### A computational survey of mean nearest-neighbour distance and density in crystals that contain cerium

Using SevenNet 0.13.0 at the SevenNet-l3i5 level, I obtained the mean nearest-neighbour distance and density for 16 crystals that contain cerium, as tabulated below.

\begin{tabular}{lrr}
\hline
crystal & mean nearest-neighbour distance (Å) & density (g/cm³) \\
\hline
Th2CeO6 (Immm) & 2.3961 & 8.967 \\
CeNi2SiGe (I4mm) & 2.4885 & 7.398 \\
Ce2LuYO6 (P3m1) & 2.3028 & 7.354 \\
Ce2O3 (P-3m1) & 2.3827 & 7.065 \\
CeP (rock salt) & 2.8990 & 5.830 \\
LaCeTa2Te2 (P4mm) & 3.0400 & 8.374 \\
CeS (rock salt) & 2.8413 & 6.232 \\
CeNi4Si (Cmmm) & 2.4546 & 8.081 \\
Ce2SnO6 (P-3m1) & 2.2764 & 7.066 \\
Ce2AsN (P3m1) & 2.4468 & 6.145 \\
Ce2FeIrSi2 (P-4m2) & 2.6301 & 8.407 \\
CePt2Si2 (P4/nmm) & 2.6005 & 10.908 \\
CeAl2Ir2 (I4/mmm) & 2.6273 & 10.431 \\
Ce2LuScO6 (P3m1) & 2.2273 & 7.071 \\
KCeIrO4 (I4mm) & 2.1123 & 7.370 \\
LaCeTa2Se2 (P4mm) & 2.8894 & 8.471 \\
\hline
\end{tabular}

Of all entries, CePt2Si2 has the highest density (10.908 g/cm³) and CeP the lowest (5.830 g/cm³). No consistent trend links the mean nearest-neighbour distance to the density among these crystals. I find a similar mean nearest-neighbour distance for CeP and LaCeTa2Se2, 2.8990 Å against 2.8894 Å, while the density separates them clearly, 5.830 g/cm³ against 8.471 g/cm³.